**Calculated values of elastic constant C13, elastic constant C44 and bulk modulus: crystals of two elements**

The table lists the elastic constant C13, elastic constant C44 and bulk modulus of 7 crystals of two elements, calculated with PBE in GPAW.

| crystal | structure | C13 (GPa) | C44 (GPa) | bulk modulus (GPa) |
|---|---|---|---|---|
| MnAl | P4/mmm | 105.4 | 122.3 | 135 |
| SiC | P-6m2 | 30.8 | 105.6 | 192 |
| BSb | wurtzite | 19.4 | 71.7 | 95 |
| Ge3C | P3m1 | 46.3 | 49.0 | 86 |
| SiGe2 | P3m1 | 27.1 | 47.2 | 70 |
| ZnS | P6_3mc | 39.8 | 28.3 | 70 |
| SiSn | P-3m1 | 32.6 | 23.0 | 50 |

The elastic constant C44 and the bulk modulus tend to go up and down together across the table. SiC does not follow this pattern: its bulk modulus is higher than that of MnAl (192 GPa against 135 GPa), yet its elastic constant C44 is lower (105.6 GPa against 122.3 GPa). The highest bulk modulus here belongs to SiC (192 GPa), and the lowest to SiSn (50 GPa).